## The band gap and ionisation energy of films that contain arsenic

Calculations with SCAN in VASP yield the band gap and ionisation energy for 10 films that contain arsenic. These values make up the table. The calculations start from structures relaxed with another method, PBEsol.

```
crystal	crystal structure	film	band gap (eV)	ionisation energy (eV)
Al2SbAs(11-20)	R3m	6.3 Å	0.2	5.3
Ga3Sb2As(100)	I-4m2	10.6 Å	0.5	4.6
BAs(110)	zinc blende	21.9 Å	0.5	5.3
In5Sb2As3(110)	–	11 Å, Sb at the surface	0.5	4.6
Al5AsP4(100)	I-4	17.4 Å	0.7	5.4
Ga3AsP2(100)	I-4m2	7.8 Å	1.3	5.4
AlIn2AsP2(11-20)	P3m1	8.2 Å	1.5	5.5
AlGa2In2As5(010)	Cm	4.1 Å	1.8	5.5
AlAs(10-10)	wurtzite	6.9 Å	1.8	5.6
LiInAsCl(11-20)	R3m	8.4 Å	1.9	5.4
```

At 1.9 eV, the band gap of LiInAsCl(11-20) is the largest in the table. At the other end stands Al2SbAs(11-20), with 0.2 eV. The ionisation energy broadly follows the band gap. Compare LiInAsCl(11-20) with AlIn2AsP2(11-20). The band gap is 1.9 eV for LiInAsCl(11-20) and 1.5 eV for AlIn2AsP2(11-20). The ionisation energy, however, is 5.4 eV for LiInAsCl(11-20) and 5.5 eV for AlIn2AsP2(11-20), so it is lower for LiInAsCl(11-20).